The formation energy and phonon-limited hole mobility at 300 K of crystals that contain cadmium

Calculated formation energy and phonon-limited hole mobility at 300 K are given for 14 crystals that contain cadmium. The calculations were done with r2SCAN in VASP. Mobilities combine HSE06 bands (VASP) with GGA electron–phonon couplings (Quantum ESPRESSO). The mean atomic mass was not calculated here. It is given by the chemical formula alone.

| crystal | formation energy (eV/atom) | hole mobility at 300 K (cm²/(V s)) | mean atomic mass (u) |
|---|---|---|---|
| MgCdSe2 (R3m) | −1.11 | 37 | 73.7 |
| CdS (wurtzite) | −0.80 | 24 | 72.2 |
| CdSe (wurtzite) | −0.75 | 38 | 95.7 |
| AlCdAsSe (R3m) | −0.68 | 141 | 73.3 |
| InCdPS (R3m) | −0.57 | 99 | 72.6 |
| CdTe (zinc blende) | −0.56 | 87 | 120.0 |
| Zn2CdSeS2 (P3m1) | −0.83 | 48 | 64.4 |
| MgCdSeS (Pmm2) | −1.16 | 31 | 61.9 |
| CdS (zinc blende) | −0.80 | 29 | 72.2 |
| MgCdSnS3 (P3m1) | −0.89 | 29 | 58.6 |
| Zn2CdSeS2 (I-4m2) | −0.86 | 52 | 64.4 |
| Cd2TeSe (P-4m2) | −0.64 | 81 | 107.8 |
| ZnCdTe2 (P3m1) | −0.54 | 146 | 108.2 |
| AlCdSbSe (R3m) | −0.54 | 270 | 85.0 |

Of all entries, the phonon-limited hole mobility at 300 K of AlCdSbSe is highest (270 cm²/(V s)). That of CdS (wurtzite) is lowest (24 cm²/(V s)). Crystals with a higher phonon-limited hole mobility at 300 K mostly have a higher formation energy as well. This is a tendency, not a strict rule. MgCdSe2 is an exception. Its phonon-limited hole mobility at 300 K is higher than that of CdS (wurtzite) (37 cm²/(V s) against 24 cm²/(V s)). Yet its formation energy, −1.11 eV/atom, is lower than that of CdS (wurtzite), −0.80 eV/atom. The same kind of deviation is also seen when Zn2CdSeS2 (I-4m2) is compared with CdS (zinc blende). A higher phonon-limited hole mobility at 300 K is computed for Zn2CdSeS2 (I-4m2) (52 cm²/(V s) against 29 cm²/(V s)). Even so, a lower formation energy is computed for Zn2CdSeS2 (I-4m2) (−0.86 eV/atom) than for CdS (zinc blende) (−0.80 eV/atom). The crystals that contain sulfur number 7. A mean phonon-limited hole mobility at 300 K of 45 cm²/(V s) is found for them, against 114 cm²/(V s) for the rest.